# Crystals with the rock-salt structure: density of states near the Fermi level, maximum atomic spin moment and degree of spin polarisation near the Fermi level

The table lists density of states near the Fermi level, maximum atomic spin moment and degree of spin polarisation near the Fermi level for 6 crystals with the rock-salt structure, calculated with r2SCAN in GPAW. Structural relaxation was carried out in advance with PBE, and the values were calculated for those structures. The mean atomic mass is not a result of the calculations, but follows directly from the chemical formula.

```
crystal	DOS within 0.2 eV of the Fermi level (states/eV per atom)	max. spin moment of an atom (μB)	degree of spin polarisation (%)	mean atomic mass (u)
FeSe	1.43	3.4	73	67.4
MnSe	0.18	4.4	28	67.0
MnS	0.26	4.3	35	43.5
MnO	0.07	4.4	44	35.5
FeN	0.71	3.1	33	34.9
CrN	0.37	2.7	75	33.0
```

In most pairs of crystals, the one with the larger maximum atomic spin moment has the lower density of states near the Fermi level. The comparison of FeSe with CrN runs against the tendency: the maximum atomic spin moment of FeSe is larger (3.4 μB against 2.7 μB), whereas its density of states near the Fermi level is higher (1.43 states/eV per atom against 0.37 states/eV per atom). Of the crystals in the table, 3 contain manganese. Their mean maximum atomic spin moment is 4.4 μB, against 3.1 μB for the others. No consistent trend in maximum atomic spin moment appears in the series MnO 4.4 μB, MnS 4.3 μB, MnSe 4.4 μB, although only one element changes, each time to the next member of its group.